For 13 crystals of space group R3, the effective hole mass and minimum optical phonon frequency were calculated with PBEsol using the unnamed plane-wave code, and the results are collected in the table below.

| crystal | hole mass (mₑ) | min. optical phonon at Γ (cm⁻¹) |
|---|---|---|
| Cu6Hg3As4S12 | 0.212 | 37 |
| Mg6Se5S | 0.571 | 57 |
| HfZn2SiO6 | 2.962 | 61 |
| PbSb2O6 | 3.271 | 70 |
| Ga7As6P | 0.091 | 81 |
| La4Y2O9 | 2.461 | 88 |
| HfTiZn2O6 | 2.164 | 99 |
| NaHf2BiO6 | 2.523 | 105 |
| Ga5InN6 | 0.373 | 120 |
| NaLiTaNbO6 | 2.307 | 126 |
| ScGa5N6 | 0.535 | 138 |
| Si13C | 0.302 | 156 |
| Mg2SiGeO6 | 2.185 | 240 |

PbSb2O6 has the largest effective hole mass in the table, at 3.271 mₑ, whereas the smallest effective hole mass belongs to Ga7As6P, at 0.091 mₑ. In this table there is no clear relation between the effective hole mass and the minimum optical phonon frequency. The mean effective hole mass is 2.553 mₑ among the 7 crystals that contain oxygen and 0.347 mₑ among the remainder.